# Volume per atom and density of crystals of three elements

This table covers volume per atom and density for 8 crystals of three elements. The numbers come from calculations. They were run in VASP with PBE. The atomic mass values are not results of the calculations. They follow from the composition in the formula.

| crystal | structure | volume per atom (Å³) | mean atomic mass (u) | density (g/cm³) |
|---|---|---|---|---|
| Pt3WTe | P1 | 20.1 | 179 | 14.8 |
| In4SbAs3 | Amm2 | 31.3 | 101 | 5.3 |
| SrPtB2 | P4/mmm | 16.2 | 76 | 7.8 |
| LiCo3Pt | Pm-3m | 18.9 | 76 | 6.6 |
| ScGa2N3 | P3m1 | 12.7 | 38 | 4.9 |
| V2SiN2 | P-6m2 | 11.3 | 32 | 4.7 |
| Al3RuB5 | P-62m | 9.5 | 26 | 4.6 |
| Mg2Si3N3 | P-3m1 | 13.3 | 22 | 2.7 |

Compare the mean atomic mass with the volume per atom. Crystals with a higher mean atomic mass mostly have a larger volume per atom too. This is a tendency, not a rule. An exception is V2SiN2 compared with Mg2Si3N3. Its mean atomic mass is higher: 32 u versus 22 u. Its volume per atom is smaller: 11.3 Å³ versus 13.3 Å³. Group the crystals by whether they contain nitrogen. The 3 that do average 12.4 Å³ in volume per atom. The others average 19.2 Å³.